### Calculated elastic constant C13, elastic constant C12 and longitudinal speed of sound of crystals that contain yttrium

The following table gives calculated elastic constant C13, elastic constant C12 and longitudinal speed of sound for 9 crystals that contain yttrium. The calculations used PET-OMAD-S as implemented in UPET. Such calculations leave open whether each of these crystals can be synthesized. Some of them have been described only theoretically.

| crystal | structure | C13 (GPa) | C12 (GPa) | longitudinal speed of sound (km/s) |
|---|---|---|---|---|
| YScGaN3 | P3m1 | 92.58 | 138.7 | 6.9 |
| Y2ScGaN4 | R-3m | 94.75 | 136.5 | 6.8 |
| YSc2In2N5 | R-3m | 92.90 | 106.6 | 7.1 |
| YIn4N5 | I4/m | 103.33 | 103.8 | 6.0 |
| YSc3InN5 | R3m | 90.48 | 102.9 | 7.9 |
| YRu2Si2 | I4/mmm | 107.25 | 96.5 | 5.9 |
| YAgSb2 | P4/nmm | 53.84 | 57.5 | 3.9 |
| LuYAl6 | P4/mmm | 38.61 | 35.4 | 5.5 |
| NaYS2 | R-3m | 23.87 | 28.1 | 5.2 |

- The longitudinal speed of sound is highest for YSc3InN5, with 7.9 km/s, and lowest for YAgSb2, with 3.9 km/s.
- Crystals with a higher elastic constant C12 generally have a higher longitudinal speed of sound as well.
- Take Y2ScGaN4 and YSc3InN5. The elastic constant C12 of Y2ScGaN4 is higher, 136.5 GPa against 102.9 GPa, but its longitudinal speed of sound, 6.8 km/s, is lower than that of YSc3InN5, 7.9 km/s.
- A close match in elastic constant C12 between YIn4N5 (103.8 GPa) and YSc3InN5 (102.9 GPa) does not extend to the longitudinal speed of sound, which is 6.0 km/s and 7.9 km/s respectively.